**A computational survey of maximum gap near the Fermi level and change in volume per atom in fluorine-doped crystals**

The table lists the maximum gap near the Fermi level and change in volume per atom of 14 fluorine-doped crystals, calculated at the PBEsol level with VASP 6.6.1.

```
crystal	crystal structure	defect	max. gap near the Fermi level (eV)	change in volume (%)
ZnO	I4/mmm	F-doped, −0.8% biaxial strain in the (001) plane, cell of 32 atoms	0.4	1.73
MgZnAl4O8	F-43m	F-doped, cell of 28 atoms	4.0	3.13
MgZn5O6	P3m1	F-doped, cell of 36 atoms	0.6	1.79
CeO2	fluorite	F-doped, cell of 24 atoms	2.0	1.25
Mg2ZnO3	I4/mmm	F-doped, cell of 30 atoms	2.2	2.87
Sc2O3	P-3m1	F-doped, cell of 30 atoms	3.6	0.73
Mg2SO	P4/mmm	F-doped, +0.5% biaxial strain in the (001) plane, cell of 32 atoms	2.7	-0.46
TiO2	Fd-3m	F-doped, cell of 24 atoms	3.3	1.44
Al2O3	R-3	F-doped, cell of 40 atoms	5.3	2.44
GeSn3O8	Immm	F-doped, cell of 24 atoms	0.4	3.30
ZrO2	P4_2/nmc	F-doped, cell of 24 atoms	3.9	0.44
ScAl2GaO6	Imm2	F-doped, cell of 40 atoms	2.6	0.97
BaZrO3	I4/mcm	F-doped, cell of 30 atoms	3.2	0.61
Mg3BN3	P6_3/mmc	F-doped, cell of 42 atoms	1.4	1.10
```

A comparison of the maximum gap near the Fermi level with the change in volume per atom yields no discernible pattern across this set. The largest change in volume per atom in the table, 3.30 %, belongs to F-doped GeSn3O8, and the smallest, −0.46 %, to F-doped Mg2SO. The 4 crystals that contain zinc have a mean change in volume per atom of 2.38 %, compared with 1.18 % for the remaining entries.